Computed mean nearest-neighbour distance, band gap and effective hole mass of crystals of space group Cm that contain arsenic

The following table holds the mean nearest-neighbour distance, band gap and effective hole mass of 7 crystals of space group Cm that contain arsenic. Each value was obtained from an r2SCAN calculation in VASP.

```
crystal      mean nearest-neighbour distance (Å)  band gap (eV)  hole mass (mₑ)
AlIn4SbAs4                                2.5894            0.4           0.074
AlGa4SbAs4                                2.4721            0.7           0.261
Al3Ga3SbAs5                               2.4684            0.9           0.194
Al2Ga2As3P                                2.4114            1.5           0.216
Ga6AsP5                                   2.3650            1.8           0.211
Al4GaAsP4                                 2.3748            1.8           0.356
Al4As3P                                   2.4164            2.1           0.361
```

On the whole, the crystals with the larger band gap are those with the smaller mean nearest-neighbour distance. Al4As3P and Ga6AsP5 form an exception. The band gap of Al4As3P (2.1 eV) is larger than that of Ga6AsP5 (1.8 eV). Even so, the mean nearest-neighbour distance of Al4As3P (2.4164 Å) is larger than that of Ga6AsP5 (2.3650 Å). Of all crystals in the table, Al4As3P has the largest band gap, at 2.1 eV. The smallest band gap belongs to AlIn4SbAs4, at 0.4 eV. Averaged over the 3 crystals that contain antimony, the band gap is 0.7 eV. For the remaining crystals the mean is 1.8 eV.